The following table holds results for 8 crystals of three elements, namely their Young's modulus, density and volume per atom. These were computed with PET-OMAD-S in UPET.

```
crystal,Young's modulus (GPa),density (g/cm³),volume per atom (Å³)
AlCu6Pb (Pmm2),113.65,9.5,13.4
TiRu2Si (P4/mmm),345.46,8.8,13.1
SiSn3O8 (Immm),238.26,6.4,11.1
Zn2CdTe3 (P3m1),51.14,5.8,30.0
ZrGeO4 (Cmmm),267.17,5.7,11.1
Mg5Zn5Ag2 (Pm),65.00,5.3,17.5
Cs2BrCl (Heusler),22.52,4.4,35.9
MoSe2O9 (Cmmm),263.63,4.2,13.0
```

The two ends of the Young's modulus column are TiRu2Si, whose value of 345.46 GPa is the highest, and Cs2BrCl, whose value of 22.52 GPa is the lowest. The volume per atom mostly runs against the Young's modulus, so that a higher Young's modulus tends to come with a smaller volume per atom. SiSn3O8 and TiRu2Si are one counterexample. The Young's modulus of TiRu2Si (345.46 GPa) is higher than that of SiSn3O8 (238.26 GPa), but the volume per atom of TiRu2Si (13.1 Å³) is larger than that of SiSn3O8 (11.1 Å³). Among the crystals, 3 contain oxygen. Their mean Young's modulus is 256.35 GPa, compared with 119.55 GPa for the remaining ones.